We calculated the maximum zone-centre phonon frequency without LO shift and maximum atomic spin moment of 11 crystals that contain vanadium. The calculations used HSE06 and were run in the unnamed plane-wave code.

```
crystal            max. phonon at Γ, no LO shift (cm⁻¹)  max. spin moment of an atom (μB)
VAu3 (Cu3Au type)                                168.67                             2.739
HfVF6 (Fm-3m)                                    660.51                             2.455
V2Zn5Al (C222)                                   277.17                             2.402
VPt (CsCl type)                                  158.24                             2.328
V2Zn5Pt (C222)                                   241.37                             2.252
HfNbV2N4 (P4/mmm)                                595.81                             1.833
VRh (CsCl type)                                  187.70                             1.809
VO2 (rutile)                                     817.46                             0.891
VO2 (P4_2/mnm)                                   817.42                             0.891
MgVN2 (P3m1)                                     721.65                             0.867
ZrVO4 (Pc)                                       782.66                             0.836
```

At the top of the range in maximum atomic spin moment is VAu3, with 2.739 μB. At the bottom is ZrVO4, with 0.836 μB. Crystals with a larger maximum atomic spin moment mostly have a lower maximum zone-centre phonon frequency without LO shift. HfVF6 and VRh break the tendency. With 2.455 μB, HfVF6 has a larger maximum atomic spin moment than VRh, which has 1.809 μB. Yet the maximum zone-centre phonon frequency without LO shift of HfVF6, 660.51 cm⁻¹, is higher than that of VRh, 187.70 cm⁻¹. Likewise, VO2 (rutile) and ZrVO4 run against the tendency. For VO2 (rutile), the maximum atomic spin moment is 0.891 μB and the maximum zone-centre phonon frequency without LO shift is 817.46 cm⁻¹. For ZrVO4, the values are 0.836 μB and 782.66 cm⁻¹. So VO2 (rutile) has the larger maximum atomic spin moment but the higher maximum zone-centre phonon frequency without LO shift. The mean maximum atomic spin moment is 0.873 μB for the 3 crystals that contain oxygen, and 2.086 μB for the others.